## Maximum shift of a host atom and gap between filled and empty levels of point defects in crystals that contain oxygen

For 6 point defects in crystals that contain oxygen, the maximum shift of a host atom and gap between filled and empty levels were obtained from PBE calculations in GPAW and are collected in the following table.

| crystal | crystal structure | defect | max. shift of a host atom (Å) | gap between filled and empty levels (eV) |
|---|---|---|---|---|
| NaAlO2 | R-3m | Na vacancy, +1.2% biaxial strain in the (0001) plane, cell of 27 atoms | 0.094 | 0.0 |
| ZrHfGe2O8 | I-4 | Hf-on-Ge antisite (site 2 of 2), cell of 24 atoms | 0.182 | 3.9 |
| Mg2GeSnO6 | R3 | Mg vacancy (site 2 of 2), cell of 39 atoms | 0.280 | 0.1 |
| AlInCdO4 | R3m | Al vacancy, cell of 27 atoms | 0.290 | 0.0 |
| YScB2O6 | R-3 | B vacancy, cell of 39 atoms | 0.533 | 0.0 |
| MgZnO2 | Pmn2_1 | Zn interstitial, cell of 33 atoms | 1.073 | 1.4 |

When the gap between filled and empty levels is compared with the maximum shift of a host atom, no clear pattern emerges.